The table lists the effective electron mass, effective hole mass and maximum zone-centre phonon frequency without LO shift of 12 crystals that contain gold, as calculated with r2SCAN in the unnamed code.

| crystal | structure | electron mass (mₑ) | hole mass (mₑ) | max. phonon at Γ, no LO shift (cm⁻¹) |
|---|---|---|---|---|
| AlAuTe2 | I-42d | 0.075 | 0.175 | 310.5 |
| GaAuSnS4 | I-4 | 0.194 | 0.431 | 351.7 |
| Sr2Au2SeSF2 | P4mm | 0.297 | 0.657 | 298.8 |
| Tl2CuAuO2 | C2/m | 0.477 | 1.060 | 622.3 |
| Zn2AlAuTe4 | I-42m | 0.098 | 0.250 | 311.8 |
| AuBS2 | P3m1 | 0.300 | 0.735 | 922.4 |
| AgAuO | Cmme | 0.492 | 0.393 | 591.1 |
| ZnAu2SiSe2S2 | C2 | 0.228 | 0.778 | 455.8 |
| CuAu2PS4 | I-4 | 0.140 | 0.712 | 441.7 |
| CdAgAuSiS4 | I-4 | 0.178 | 0.859 | 494.2 |
| AlGaAu2S4 | I-4 | 0.144 | 0.474 | 426.5 |
| AlAuS2 | P6_3/mmc | 0.311 | 0.632 | 504.6 |

- Among the crystals listed, AuBS2 has the highest maximum zone-centre phonon frequency without LO shift, at 922.4 cm⁻¹, and Sr2Au2SeSF2 the lowest, at 298.8 cm⁻¹.
- The maximum zone-centre phonon frequency without LO shift is mostly higher where the effective electron mass is larger.
- This tendency is not followed by Sr2Au2SeSF2 and CuAu2PS4. Although Sr2Au2SeSF2 has the larger effective electron mass (0.297 mₑ against 0.140 mₑ), its maximum zone-centre phonon frequency without LO shift is lower (298.8 cm⁻¹ against 441.7 cm⁻¹).
- The effective electron mass of Sr2Au2SeSF2 (0.297 mₑ) is nearly the same as that of AuBS2 (0.300 mₑ), but the maximum zone-centre phonon frequency without LO shift differs clearly: 298.8 cm⁻¹ against 922.4 cm⁻¹.